Crystals of space group P4/mmm that contain tungsten: formation energy, density of states near the Fermi level and transverse speed of sound

I ran r2SCAN calculations in the unnamed plane-wave code for 11 crystals of space group P4/mmm that contain tungsten. The table gives the resulting formation energy, density of states near the Fermi level and transverse speed of sound for each of them.

```
crystal   formation energy (eV/atom)  DOS within 0.2 eV of the Fermi level (states/eV per atom)  transverse speed of sound (km/s)
Cu2PtW                         0.334                                                        1.0                             1.523
NiW                            0.118                                                        0.9                             2.631
Ta2CuW                         0.038                                                        0.8                             2.008
TaW2Mo                        -0.080                                                        0.4                             2.749
Al5RhW2                       -0.145                                                        0.6                             3.134
TaAl5CuW                      -0.185                                                        0.4                             3.580
Al5RhWMo                      -0.198                                                        0.7                             3.162
TiAl6W                        -0.322                                                        0.3                             4.435
Ta2RuW                        -0.324                                                        0.4                             2.582
TiWC2                         -0.547                                                        0.4                             4.740
AlIr2W                        -0.661                                                        0.2                             3.211
```

A higher formation energy tends to come with a lower transverse speed of sound here, although the pattern is not strict. Not every pair fits. The transverse speed of sound of Al5RhW2 is higher than that of Ta2RuW (3.134 km/s against 2.582 km/s), although the formation energy of Al5RhW2 is higher (-0.145 eV/atom against -0.324 eV/atom). I also find an exception in TiAl6W and AlIr2W. With a higher formation energy than AlIr2W (-0.322 eV/atom versus -0.661 eV/atom), TiAl6W still has a higher transverse speed of sound, 4.435 km/s versus 3.211 km/s. Averaged over the 3 crystals that contain copper, the transverse speed of sound is 2.370 km/s, against 3.330 km/s for the rest. Of all entries, TiWC2 has the highest transverse speed of sound, at 4.740 km/s, and Cu2PtW the lowest, at 1.523 km/s. TiAl6W and Ta2RuW have nearly the same formation energy (-0.322 eV/atom and -0.324 eV/atom) but clearly different transverse speeds of sound (4.435 km/s and 2.582 km/s).